I have now computed minimum direct gaps for 13 crystals that contain oxygen with HSEsol, running the unnamed code, and the results are collected in the following table. The crystal structures used here had already been relaxed with PBEsol before I ran these calculations. Mean atomic masses follow from the formulas alone. They are not output of the calculations. Whether all of these crystals can actually be made is not shown by calculations like these, and some of them exist only on paper.

| crystal | structure | minimum direct gap (eV) | mean atomic mass (u) |
|---|---|---|---|
| KLaHf2O6 | Amm2 | 5.29 | 63.1 |
| Ba2TaAlO6 | Fm-3m | 5.12 | 57.9 |
| SrZr2PbO6 | I-42m | 4.49 | 57.3 |
| Ba2TiSnO6 | Fm-3m | 4.68 | 53.7 |
| SnO2 | P3_221 | 3.32 | 50.2 |
| LaY2AlO6 | P3m1 | 4.72 | 44.0 |
| CaTi2PbO6 | P4/mmm | 3.42 | 43.9 |
| LaYSc2O6 | P4/mmm | 4.00 | 41.4 |
| AlGaO3 | C2/m | 5.38 | 28.9 |
| ScZnAlO4 | R3m | 5.00 | 28.8 |
| ZrSi2O6 | C222 | 6.90 | 27.0 |
| TiO2 | C2/m | 4.56 | 26.6 |
| Li3SbO4 | I4/mmm | 3.92 | 25.8 |

In this table, the minimum direct gap and the mean atomic mass show no clear connection. Of the crystals in the table, ZrSi2O6 has the largest minimum direct gap (6.90 eV) and SnO2 the smallest minimum direct gap (3.32 eV).